Outward shift of the neighbours and maximum shift of a host atom of point defects in crystals that contain germanium

This table covers 11 point defects in crystals that contain germanium. Its columns give the outward shift of the neighbours and maximum shift of a host atom. The numbers come from PBEsol calculations run in GPAW.

<table>
<tr><th>crystal</th><th>crystal structure</th><th>defect</th><th>mean outward shift of neighbours (Å)</th><th>max. shift of a host atom (Å)</th></tr>
<tr><td>CaGe2</td><td>R-3m</td><td>Ca vacancy, cell of 23 atoms</td><td>0.0</td><td>0.06</td></tr>
<tr><td>SiGe3</td><td>C2/m</td><td>Si vacancy, +0.8% biaxial strain in the (100) plane, cell of 31 atoms</td><td>-0.3</td><td>0.39</td></tr>
<tr><td>SiGe2</td><td>I4_1/amd</td><td>Si vacancy, cell of 29 atoms</td><td>-0.4</td><td>0.39</td></tr>
<tr><td>Si3Ge5</td><td>P3m1</td><td>Si vacancy (site 1 of 3), cell of 31 atoms</td><td>-0.3</td><td>0.58</td></tr>
<tr><td>Ti4Si3Ge</td><td>Fmmm</td><td>Ge vacancy, cell of 31 atoms</td><td>-0.1</td><td>0.11</td></tr>
<tr><td>TaGe2</td><td>P6_222</td><td>Ta vacancy, cell of 26 atoms</td><td>-0.1</td><td>0.14</td></tr>
<tr><td>Si2GeSnC4</td><td>Pm</td><td>Ge-on-Sn antisite, cell of 32 atoms</td><td>-0.1</td><td>0.13</td></tr>
<tr><td>Si4Ge</td><td>R3m</td><td>Si vacancy (site 4 of 8), cell of 39 atoms</td><td>-0.4</td><td>0.78</td></tr>
<tr><td>Si2GeC</td><td>R3m</td><td>C-on-Si antisite (3-fold site), cell of 28 atoms</td><td>-0.2</td><td>0.74</td></tr>
<tr><td>SiGe5N8</td><td>Pm</td><td>N vacancy (site 1 of 8), cell of 27 atoms</td><td>-0.1</td><td>0.20</td></tr>
<tr><td>SiGe11</td><td>Cm</td><td>Si-on-Ge antisite (site 3 of 11), cell of 36 atoms</td><td>0.0</td><td>0.04</td></tr>
</table>

- Let us start with the maximum shift of a host atom. The Si vacancy in Si4Ge has the largest maximum shift of a host atom in the table, at 0.78 Å. The Si-on-Ge antisite in SiGe11 has the smallest, at 0.04 Å.
- Now compare the outward shift of the neighbours with the maximum shift of a host atom. Crystals with a larger outward shift of the neighbours mostly have a smaller maximum shift of a host atom. This is a tendency, not a strict rule.
- Not every crystal follows this trend. Compare the C-on-Si antisite in Si2GeC with the Si vacancy in SiGe2. The C-on-Si antisite in Si2GeC has the larger outward shift of the neighbours of the two, -0.2 Å against -0.4 Å. Yet its maximum shift of a host atom is larger, 0.74 Å against 0.39 Å.